Using PET-OMat-S in UPET 0.3.1, we calculated the mean nearest-neighbour distance and formation energy of 21 crystals of space group Cm, and the results are listed below. For mean atomic mass, the formula is all that is needed, so this column is not a calculated property. These calculations do not tell us whether all of these crystals can actually be made, and some of them exist only on paper.

```
crystal        mean atomic mass (u)  mean nearest-neighbour distance (Å)  formation energy (eV/atom)
Mg2ZnHg2Te5                  115.32                                 2.77                       -0.50
AlIn2Sb3                     103.65                                 2.77                       -0.11
ZnCdSn2PbSe5                 101.73                                 2.75                       -0.46
Mg5HgTe5S                     82.68                                 2.71                       -0.82
VMoSiGe3                      65.48                                 2.64                       -0.18
GaIn3Sb2As2                  100.94                                 2.64                       -0.18
CuRh                          83.23                                 2.62                        0.08
YZr2Al3Ni3                    58.71                                 2.59                       -0.63
AlGa5Sb4As2                   84.37                                 2.58                       -0.19
Ge7Sn                         78.39                                 2.51                        0.02
Si4Ge5Pb                      68.27                                 2.45                        0.11
Ga5As3P2                      63.53                                 2.43                       -0.36
Al4SbP3                       40.33                                 2.41                       -0.46
Zn3HgS4                       65.62                                 2.39                       -0.62
Al2InB3Sb3As3                 65.94                                 2.31                        0.29
Al5In3Sb4P2N2                 66.02                                 2.29                       -0.16
ZrTi6C2N5                     33.75                                 2.11                       -1.53
AlGa3PN3                      38.64                                 2.03                       -0.48
TaCr5N6                       43.75                                 2.01                       -0.65
GeSiC2                        31.18                                 1.92                        0.06
HfVSi8C10                     28.71                                 1.91                       -0.12
```

In most cases, the crystals with a higher mean atomic mass also show a larger mean nearest-neighbour distance. Exceptions exist. For Al5In3Sb4P2N2, the mean atomic mass is 66.02 u and the mean nearest-neighbour distance 2.29 Å, for YZr2Al3Ni3 they are 58.71 u and 2.59 Å, so the mean atomic mass of Al5In3Sb4P2N2 is higher while its mean nearest-neighbour distance is smaller.